## Calculated maximum shift of a host atom and gap between filled and empty levels of point defects in crystals that contain nitrogen

This table contains the maximum shift of a host atom and gap between filled and empty levels of 9 point defects in crystals that contain nitrogen. All values were obtained from calculations with GFN1-xTB in tblite.

| crystal | crystal structure | defect | max. shift of a host atom (Å) | gap between filled and empty levels (eV) |
|---|---|---|---|---|
| Si2GeN4 | R3m | Si-on-Ge antisite (6-fold site), cell of 28 atoms | 0.12 | 2.89 |
| ZrSi5N8 | I-4 | Zr-on-Si antisite (site 2 of 2), cell of 28 atoms | 0.24 | 1.57 |
| Si5GeN8 | Pm | Ge interstitial, cell of 29 atoms | 0.28 | 1.49 |
| HfSi2N4 | R3m | Si-on-Hf antisite (4-fold site), cell of 28 atoms | 0.19 | 1.40 |
| Si4GeSnN8 | Pm | Si vacancy (site 3 of 4), cell of 27 atoms | 1.64 | 0.55 |
| B2PN | P3m1 | B vacancy (4-fold site), cell of 35 atoms | 0.26 | 0.00 |
| BN | Fmm2 | Li interstitial, cell of 25 atoms | 0.16 | 0.00 |
| HfSi4GeN8 | Pm | N vacancy (site 8 of 8), cell of 41 atoms | 0.22 | 0.00 |
| HfSi5N8 | I-4 | Li interstitial, cell of 29 atoms | 0.29 | 0.00 |

Within this table, the gap between filled and empty levels and the maximum shift of a host atom show no clear relation to each other.